# Calculated band gap and volume per atom of crystals that contain magnesium

Using Quantum ESPRESSO with PBE, we computed the band gap and volume per atom of 10 crystals that contain magnesium, and the table reports the results. The mean atomic mass is given for reference and follows from the formula, not from the calculations.

```
crystal              band gap (eV)  mean atomic mass (u)  volume per atom (Å³)
LaMgAg2 (Heusler)            0.000                 94.74                23.986
MgAgSb (P4/nmm)              0.000                 84.64                22.797
MgNb2Se6 (P4_2/mnm)          0.000                 75.99                24.810
Mg2CdAs2 (P-3m1)             0.171                 62.17                22.616
Li2MgPb (P6_3/mmc)           0.000                 61.35                22.886
BaMg2P2 (P-3m1)              1.180                 49.58                25.370
Mg3Se2S (Imm2)               2.632                 43.82                25.580
Mg2Ni3P (R-3m)               0.000                 42.61                12.990
MgAlInO4 (R3m)               2.512                 32.87                11.501
MgS (P6_3mc)                 3.374                 28.18                23.085
```

A higher mean atomic mass is mostly accompanied by a smaller band gap in this set, though not in every case. Compared with Mg2Ni3P, Mg2CdAs2 has a higher mean atomic mass (62.17 u versus 42.61 u) but a band gap that is larger (0.171 eV versus 0.000 eV), contrary to the general tendency.